Calculated effective electron mass, volume per atom and effective hole mass of crystals that contain indium

Below are 9 crystals that contain indium. Their effective electron mass, volume per atom and effective hole mass come from PBEsol calculations run in Quantum ESPRESSO.

```
crystal       structure  electron mass (mₑ)  volume per atom (Å³)  hole mass (mₑ)
AlInCu2W4O16         C2               1.608                10.962             2.2
InTlB2O6            R-3               0.440                10.997             1.5
Y4Sc2GaInN8          Cm               0.306                12.806             0.6
Al3Ga2InN6         P3m1               0.246                11.553             0.7
Al2GaIn3N6         P31m               0.120                13.021             0.3
ScInN2           P4/mmm               0.119                11.876             0.5
AlIn2N3          Cmc2_1               0.108                13.565             0.3
GaIn4P5            Imm2               0.056                24.209             0.1
GaInN2             P3m1               0.053                13.416             0.1
```

The effective hole mass and the volume per atom tend to run against each other. A larger effective hole mass usually comes with a smaller volume per atom. Compare Y4Sc2GaInN8 and ScInN2: the effective hole mass is 0.6 mₑ for Y4Sc2GaInN8 and 0.5 mₑ for ScInN2, while the volume per atom is 12.806 Å³ and 11.876 Å³. So here the larger effective hole mass goes with the larger volume per atom. Of the crystals in the table, GaIn4P5 has the largest volume per atom, 24.209 Å³, and AlInCu2W4O16 the smallest, 10.962 Å³.